Crystals of space group P4mm and their shear modulus and elastic constant C44

Listed below are 8 crystals of space group P4mm together with their shear modulus and elastic constant C44. These values were obtained from calculations with rev-vdW-DF2 performed in VASP 6.6.1. Values of the mean atomic mass were taken from the chemical formula and did not come from the calculations.

| crystal | shear modulus (GPa) | mean atomic mass (u) | C44 (GPa) |
|---|---|---|---|
| PbTiO3 | 47.8 | 60.61 | 58.3 |
| Fe2SeS | 27.7 | 55.68 | 12.4 |
| GeSnO2 | 23.5 | 55.83 | 26.8 |
| SnPbO2 | 20.0 | 89.48 | 23.1 |
| GePbO2 | 19.6 | 77.96 | 18.9 |
| ZnPbO2 | 14.8 | 76.14 | 8.5 |
| Ni2SeS | 14.5 | 57.10 | 10.6 |
| Cu2SeS | 13.2 | 59.53 | 5.4 |

The shear modulus was highest for PbTiO3, at 47.8 GPa, and lowest for Cu2SeS, at 13.2 GPa. A tendency was apparent for the shear modulus to be higher in crystals whose elastic constant C44 was higher. An exception to this tendency was SnPbO2: its elastic constant C44 was higher than that of Fe2SeS (23.1 GPa against 12.4 GPa), yet its shear modulus was lower (20.0 GPa against 27.7 GPa).